# The degree of spin polarisation near the Fermi level and Fermi velocity of crystals of space group P4/mmm

What follows is a table of 10 crystals of space group P4/mmm together with their degree of spin polarisation near the Fermi level and Fermi velocity. The values are not measured but calculated, using LDA as implemented in GPAW. It should be said that the structures were not relaxed in these calculations but had been relaxed beforehand with PBEsol. Of the quantities in the table, only the mean atomic mass is not a calculated result, being given by the formula of each crystal.

```
crystal  degree of spin polarisation (%)  mean atomic mass (u)  mean Fermi velocity (×10⁵ m/s)
MgFeO2                                59                  28.0                             3.8
ZnFeO2                                59                  38.3                             3.7
MnZn2                                 57                  61.9                             3.3
AlFe2Co                               49                  49.4                             2.3
NiAg                                  46                  83.3                             2.5
MnCo2Ni                               45                  57.9                             2.3
Ga2FeCo                               44                  63.6                             2.6
AlFe2Ir                               22                  82.7                             2.4
AlFe2Rh                               16                  60.4                             2.2
Y2CoAg                                 6                  86.2                             3.7
```

Comparing the mean atomic mass with the degree of spin polarisation near the Fermi level, one finds that a higher mean atomic mass goes with a lower degree of spin polarisation near the Fermi level in most of the table. The tendency does not hold everywhere. Compared with AlFe2Rh, NiAg has the higher mean atomic mass (83.3 u against 60.4 u) but a degree of spin polarisation near the Fermi level that is higher, 46 % against 16 %. A similar mean atomic mass does not imply a similar degree of spin polarisation near the Fermi level, as NiAg and AlFe2Ir show: their mean atomic masses of 83.3 u and 82.7 u nearly coincide, while their degrees of spin polarisation near the Fermi level are 46 % and 22 %.